Point defects in crystals that contain titanium: maximum shift of a host atom and outward shift of the neighbours

The table lists 7 point defects in crystals that contain titanium. For each, it gives the maximum shift of a host atom and outward shift of the neighbours. All values were calculated with PBEsol in VASP.

```
crystal,crystal structure,defect,max. shift of a host atom (Å),mean outward shift of neighbours (Å)
BaTi2PbO6,P4mm,"Ti vacancy, cell of 29 atoms",1.3,0.24
Hf2TiVO8,Cmm2,"O vacancy (site 2 of 4), cell of 23 atoms",0.4,0.30
Mg2TiO4,Imma,"O vacancy (next to 3 Mg and 1 Ti), cell of 27 atoms",0.2,0.11
HfTi2CN2,P3m1,"Ti vacancy (next to 6 N), +2.4% biaxial strain in the (0001) plane, cell of 23 atoms",0.1,0.10
TiNbC2,R-3m,"C vacancy, cell of 27 atoms",0.1,0.09
TiCu4As2P2,P4/mmm,"As-on-Ti antisite, cell of 36 atoms",0.1,0.06
TiTa2NbC4,R3m,"Nb-on-Ta antisite (site 1 of 2), cell of 32 atoms",0.0,0.01
```

Compare the outward shift of the neighbours with the maximum shift of a host atom. Crystals with a larger outward shift of the neighbours mostly have a larger maximum shift of a host atom too. This is a tendency, not a rule. The O vacancy in Hf2TiVO8 and the Ti vacancy in BaTi2PbO6 break this trend. The O vacancy in Hf2TiVO8 has the larger outward shift of the neighbours of the two, 0.30 Å against 0.24 Å. Yet its maximum shift of a host atom is smaller: 0.4 Å against 1.3 Å.